# Calculated densities of states near the Fermi level of crystals that contain zirconium

Below are 17 crystals that contain zirconium. The densities of states near the Fermi level in the table come from LDA (VWN) calculations run in FLEUR MaX-R8.1. The crystal structures were relaxed with PBE beforehand, and these calculations use those geometries. Unlike the other columns, the mean atomic mass comes from the formula, not from the calculations.

| crystal | mean atomic mass (u) | DOS within 0.2 eV of the Fermi level (states/eV per atom) |
|---|---|---|
| ZrHf3Si4 (Pm) | 92 | 0.24 |
| ZrHfGe2 (P4/mmm) | 104 | 0.25 |
| ZrSi (Pnma) | 60 | 0.27 |
| Zr2HfCN2 (I4mm) | 67 | 0.27 |
| ZrWN2 (P-3m1) | 76 | 0.30 |
| ZrHf4CN4 (R3m) | 87 | 0.31 |
| ZrTiSi4 (F222) | 42 | 0.37 |
| ZrTi3NbN5 (I4mm) | 40 | 0.41 |
| ZrCuSi2 (P4/nmm) | 53 | 0.41 |
| ZrNb2N3 (P-3m1) | 53 | 0.42 |
| ZrTi4N5 (I4/m) | 35 | 0.43 |
| Zr2Nb2N3 (I4/mmm) | 59 | 0.48 |
| ZrCo2Si2 (I4/mmm) | 53 | 0.55 |
| ZrMo2 (cubic Laves) | 94 | 0.57 |
| ZrVMn (Imma) | 66 | 0.86 |
| ZrMn2 (cubic Laves) | 67 | 1.25 |
| ZrHf (Cmmm) | 135 | 1.66 |

Sorting by mean atomic mass does not put the density of states near the Fermi level in any recognizable order. A close match in mean atomic mass does not mean a close density of states near the Fermi level. Zr2HfCN2 and ZrVMn have 67 u and 66 u, but 0.27 states/eV per atom and 0.86 states/eV per atom. The density of states near the Fermi level ranges from 0.24 states/eV per atom for ZrHf3Si4 up to 1.66 states/eV per atom for ZrHf.